## Ionisation energy, electron affinity and band gap of sheets that contain tellurium

Listed here are 6 sheets that contain tellurium, each with its ionisation energy, electron affinity and band gap as calculated in VASP 6.6.1 at the PBE+D3 level.

```
crystal,form,ionisation energy (eV),electron affinity (eV),band gap (eV)
Bi2Te2Se,3 layers,5.11,4.72,0.394
Bi2Te3,3 layers,5.02,4.59,0.424
BiSbTe3,single layer,5.13,4.38,0.755
CuTe2Cl,single layer,5.05,4.22,0.831
Cu2Te4BrCl,single layer,5.08,4.23,0.855
CuTe2Br,single layer,5.09,4.22,0.869
```

The ionisation energy does not follow the electron affinity in any recognisable pattern across this set.